Calculated density of states near the Fermi level and work function for films with (110) faces

The table below lists the density of states near the Fermi level and work function of 14 films with (110) faces, all calculated with PBE in CP2K. For every crystal, the structure entering these calculations had first been relaxed with PBEsol.

| crystal | crystal structure | film | DOS within 0.2 eV of the Fermi level (states/eV per atom) | work function (eV) |
|---|---|---|---|---|
| TiCrN2(110) | P4/mmm | 6.2 Å | 0.32 | 3.34 |
| ZrRu(110) | CsCl type | 18.3 Å | 0.52 | 4.27 |
| ScCd(110) | CsCl type | 9.9 Å | 1.43 | 3.83 |
| TiAl2Ag(110) | P4/mmm | 8.1 Å | 0.67 | 4.23 |
| Nb5CN4(110) | I4/m | 9.9 Å | 0.44 | 3.27 |
| Au(110) | fcc | 4.3 Å | 0.39 | 5.20 |
| ZrTaC2(110) | P4/mmm | 6.8 Å | 0.28 | 3.46 |
| Al4Ni3(110) | C2/m | 7.2 Å | 0.49 | 4.22 |
| TaC(110) | – | 8 Å, Ta at the surface | 0.42 | 4.16 |
| ReMoTe2S2(110) | Imm2 | 5.0 Å | 0.48 | 4.73 |
| AgAu5(110) | C2/m | 5.4 Å | 0.26 | 5.02 |
| HfCo2Si(110) | P4/mmm | 3.9 Å | 1.24 | 4.19 |
| TiIn(110) | P4/mmm | 4.2 Å | 2.17 | 4.07 |
| InAu(110) | – | 10 Å, Au at the surface | 0.34 | 4.70 |

For these entries, knowing the density of states near the Fermi level does not allow the work function to be judged in any clear way. Across the table, the density of states near the Fermi level ranges from 0.26 states/eV per atom for AgAu5(110) to 2.17 states/eV per atom for TiIn(110). The 3 crystals that contain titanium have a mean density of states near the Fermi level of 1.05 states/eV per atom, compared with 0.57 states/eV per atom for the rest.